**Crystals of space group Cm: volume per atom and density**

CP2K calculations at the optB88-vdW level were carried out for 10 crystals of space group Cm, and the resulting volume per atom and density are tabulated below. No calculation is required for the mean atomic mass, which is determined by the formula.

| crystal | volume per atom (Å³) | mean atomic mass (u) | density (g/cm³) |
|---|---|---|---|
| Sc2GaIn3N6 | 12.2 | 49 | 6.7 |
| Si5C3 | 12.5 | 22 | 2.9 |
| TaWS4 | 18.8 | 82 | 7.3 |
| HfPt2TeS5 | 22.2 | 95 | 7.1 |
| TiSn2Se3S3 | 24.5 | 69 | 4.7 |
| AlIn2AsP2 | 25.5 | 66 | 4.3 |
| SiGeSn | 26.8 | 73 | 4.5 |
| Sc2Ge2Te5 | 30.0 | 97 | 5.4 |
| Si3Sn5 | 30.3 | 85 | 4.6 |
| Ge2Sb2Te5 | 33.4 | 114 | 5.7 |

Where the mean atomic mass is higher, the volume per atom is, as a rule, larger too. This tendency is not followed by TaWS4 and AlIn2AsP2. Although TaWS4 has the higher mean atomic mass (82 u against 66 u), its volume per atom is smaller (18.8 Å³ against 25.5 Å³). Calculations of this kind do not show whether all of these crystals can be made. Some of them exist only on paper.